Below are work function and density of states near the Fermi level of 9 films with (100) faces, calculated with PBEsol using Quantum ESPRESSO.

| crystal | crystal structure | film | work function (eV) | DOS within 0.2 eV of the Fermi level (states/eV per atom) |
|---|---|---|---|---|
| Al2Cu(100) | C2/m | 4.0 Å | 4.38 | 0.441 |
| TiO(100) | C2/m | 7.9 Å | 3.30 | 0.696 |
| TiSi(100) | – | 7 Å, Ti at the surface | 3.97 | 0.694 |
| MnCu2Sn(100) | Ama2 | 4.3 Å | 4.44 | 0.614 |
| NiSi(100) | – | 10 Å, Si at the surface | 4.88 | 0.430 |
| NiPdSiGe(100) | Pmn2_1 | 3.4 Å | 4.72 | 0.481 |
| Mo2SiC(100) | Pmn2_1 | 4.5 Å | 4.26 | 0.677 |
| V2Al5(100) | P4/mbm | 9.0 Å | 4.25 | 0.939 |
| AlNi4Si3(100) | – | 10 Å, Al at the surface | 4.18 | 0.451 |

A larger work function usually goes with a lower density of states near the Fermi level. One exception is MnCu2Sn(100). Its work function is larger than that of AlNi4Si3(100) (4.44 eV vs 4.18 eV), but its density of states near the Fermi level is higher (0.614 states/eV per atom vs 0.451 states/eV per atom). NiPdSiGe(100) and Al2Cu(100) also break the trend: NiPdSiGe(100) has the larger work function (4.72 eV against 4.38 eV), yet its density of states near the Fermi level is higher (0.481 states/eV per atom against 0.441 states/eV per atom). V2Al5(100) has the highest density of states near the Fermi level (0.939 states/eV per atom), NiSi(100) the lowest (0.430 states/eV per atom). With almost equal work function (4.26 eV and 4.25 eV), Mo2SiC(100) and V2Al5(100) still differ clearly in density of states near the Fermi level (0.677 states/eV per atom and 0.939 states/eV per atom).